Each row of the table is one of 10 sheets that contain selenium. The columns hold interlayer binding energy and mean nearest-neighbour distance. These were obtained from calculations with PET-OMAD-S+D3(BJ) in UPET 0.3.1.

```
crystal                            form  binding energy of the two layers (J/m²)  mean nearest-neighbour distance (Å)
MoSeS              parallel, Se over Mo                                    0.869                                 2.42
Sb2TeSe2        turned 180°, Se over Te                                    0.653                                 2.84
In2SeS           turned 180°, Se over S                                    0.299                                 2.57
Al2SeS             parallel, Se over Al                                    0.417                                 2.37
InSe               parallel, Se over Se                                    0.318                                 2.63
PtSe2     parallel, Se over a deeper Se                                    0.931                                 2.49
GaSe            turned 180°, Se over Ga                                    0.471                                 2.43
SiSeS           turned 180°, Se over Se                                    0.533                                 2.35
MoSe2              parallel, Se over Se                                    0.580                                 2.50
ZrSeS             turned 180°, S over S                                    0.641                                 2.57
```

The interlayer binding energy is highest for PtSe2 (0.931 J/m²) and lowest for In2SeS (0.299 J/m²). The mean nearest-neighbour distance does not follow the interlayer binding energy in any clear way here.